Listed here are 8 point defects in crystals that contain nitrogen with their gap between filled and empty levels and defect formation energy, all calculated at the PBEsol level using Quantum ESPRESSO.

| crystal | crystal structure | defect | gap between filled and empty levels (eV) | defect formation energy (eV) |
|---|---|---|---|---|
| Ga3InN4 | P3m1 | N vacancy (site 2 of 4), cell of 31 atoms | 0.0 | 3.4 |
| YSc2AlN4 | R3m | O interstitial, cell of 33 atoms | 0.1 | 0.2 |
| Si5GeN8 | I-4 | Ge-on-Si antisite (site 2 of 2), cell of 28 atoms | 3.4 | 2.3 |
| ScAl2N3 | Cm | F interstitial, cell of 37 atoms | 0.0 | -0.6 |
| BC2N | P222_1 | N vacancy, −0.8% biaxial strain in the (010) plane, cell of 63 atoms | 0.3 | 5.0 |
| Sc2InN3 | C2/m | N vacancy (next to 2 In and 4 Sc), cell of 35 atoms | 0.0 | 2.6 |
| SiGe5N8 | F-43m | N vacancy (next to 4 Ge), cell of 27 atoms | 0.0 | 2.4 |
| MgGeN2 | P3m1 | Mg vacancy, cell of 35 atoms | 0.2 | 6.2 |

We see no obvious link between defect formation energy and gap between filled and empty levels in this set. Of the crystals listed, 3 contain germanium. Their mean gap between filled and empty levels is 1.2 eV, compared with 0.1 eV for the rest.

Defect energies refer to neutral defects, with atoms exchanged with the pure elements.